Maximum atomic spin moment and maximum gap near the Fermi level of point defects in crystals that contain chlorine

Below are the maximum atomic spin moment and maximum gap near the Fermi level of 7 point defects in crystals that contain chlorine. The calculations used HSE06 as implemented in the unnamed code. All structures had been relaxed beforehand with PBEsol.

```
crystal	crystal structure	defect	max. spin moment of an atom (μB)	max. gap near the Fermi level (eV)
Na6MnCl8	Fm-3m	Cl vacancy (5-fold site), cell of 29 atoms	4.487	3.0
Cs5RbCl6	P-3m1	Cl vacancy (site 1 of 3), cell of 35 atoms	0.018	5.0
CdHClO	P6_3mc	Cd vacancy, cell of 31 atoms	0.162	3.4
Na3Ag2Cl5	Immm	Ag vacancy, cell of 29 atoms	0.177	3.6
Na6BrCl5	C2/m	Cl vacancy (site 1 of 3), cell of 35 atoms	0.019	4.1
Cs3Rb3IBr2Cl3	Cmm2	S-doped, cell of 36 atoms	0.811	3.1
Cd2H2BrClO2	P3m1	11.1% S	0.485	2.1
```

The maximum gap near the Fermi level is largest for the Cl vacancy in Cs5RbCl6, at 5.0 eV, and smallest for Cd2H2BrClO2 with 11.1% S, at 2.1 eV. The maximum gap near the Fermi level and the maximum atomic spin moment tend to move in opposite directions: a larger maximum gap near the Fermi level usually comes with a smaller maximum atomic spin moment. The tendency does not hold for the Cl vacancy in Na6MnCl8 and Cd2H2BrClO2 with 11.1% S. Although the Cl vacancy in Na6MnCl8 has a larger maximum gap near the Fermi level (3.0 eV against 2.1 eV), its maximum atomic spin moment of 4.487 μB is larger than the 0.485 μB of Cd2H2BrClO2 with 11.1% S.